## Table of gap between filled and empty levels, change in volume per atom, distance to the site's neighbours and maximum atomic spin moment for point defects in crystals that contain sulfur

Listed here are gap between filled and empty levels, change in volume per atom, distance to the site's neighbours and maximum atomic spin moment for 8 point defects in crystals that contain sulfur. They were obtained from calculations with the unnamed plane-wave code at the HSE06 level.

\begin{tabular}{lrrrrrr}
\hline
crystal & crystal structure & defect & gap between filled and empty levels (eV) & change in volume (\%) & mean distance to neighbours (Å) & max. spin moment of an atom (μB) \\
\hline
SiS2 & I-42d & Sb-doped, cell of 24 atoms & 0.6 & 5.370 & 2.4943 & 0.1 \\
CdAg2SiS4 & Pmn2\_1 & Sb-doped, cell of 32 atoms & 0.6 & 3.016 & 2.4833 & 0.2 \\
ZnAg2SiS4 & Pc & In-doped, cell of 32 atoms & 0.5 & 2.375 & 2.6386 & 0.2 \\
In2SeS2 & I4\_1md & P-doped, cell of 40 atoms & 1.6 & 1.025 & 2.5333 & 0.5 \\
BeS & zinc blende & Ge-doped, cell of 54 atoms & 0.0 & 0.998 & 2.2732 & 0.5 \\
CuInS2 & I-42d & Ru-doped, cell of 40 atoms & 1.0 & 0.725 & 2.4225 & 2.1 \\
ZnS & zinc blende & 3.7\% Rh & 2.0 & 0.276 & 2.3902 & 1.9 \\
MgHgS2 & Cm & Au-doped, cell of 32 atoms & 0.9 & 0.095 & 2.5324 & 0.3 \\
\hline
\end{tabular}

The maximum atomic spin moment and the change in volume per atom broadly move in opposite directions: a larger maximum atomic spin moment usually comes with a smaller change in volume per atom. The tendency does not hold for Ru-doped CuInS2 compared with Au-doped MgHgS2. With a larger maximum atomic spin moment (2.1 μB, against 0.3 μB for Au-doped MgHgS2), Ru-doped CuInS2 has a larger change in volume per atom, 0.725 % against 0.095 %. The largest change in volume per atom in the table belongs to Sb-doped SiS2 (5.370 %), the smallest to Au-doped MgHgS2 (0.095 %). For the 3 crystals in the table that contain silicon, the change in volume per atom averages 3.587 %. The remaining crystals average 0.624 %.